In CP2K, we ran LDA calculations on 10 crystals of four elements. The table holds the resulting densities of states near the Fermi level. Before these calculations, the structures had been relaxed with another method, r2SCAN. The mean atomic mass follows from the formula of each crystal, so it is not a calculated result.

```
crystal     structure  DOS within 0.2 eV of the Fermi level (states/eV per atom)  mean atomic mass (u)
Ti4AlAsC2       P-6m2                                                      0.581                 39.67
InNi4Sn2Sb     I4/mmm                                                      0.628                 88.60
FeCoNi2B4          Pm                                                      0.432                 34.43
LaFe2BiO6          R3                                                      0.574                 55.56
AlInBSb3           Cm                                                      0.033                 86.32
InBSbAs          Pmm2                                                      0.443                 80.58
Ti4InSnC2       P-6m2                                                      0.383                 56.13
Si4GeSnC4        P3m1                                                      0.096                 35.17
AlBSbAs          Pmm2                                                      0.052                 58.62
ZrTi2CN2       I4/mmm                                                      0.389                 37.83
```

The mean atomic mass and the density of states near the Fermi level vary here without any evident relation to each other. The density of states near the Fermi level ranges from 0.033 states/eV per atom for AlInBSb3 to 0.628 states/eV per atom for InNi4Sn2Sb.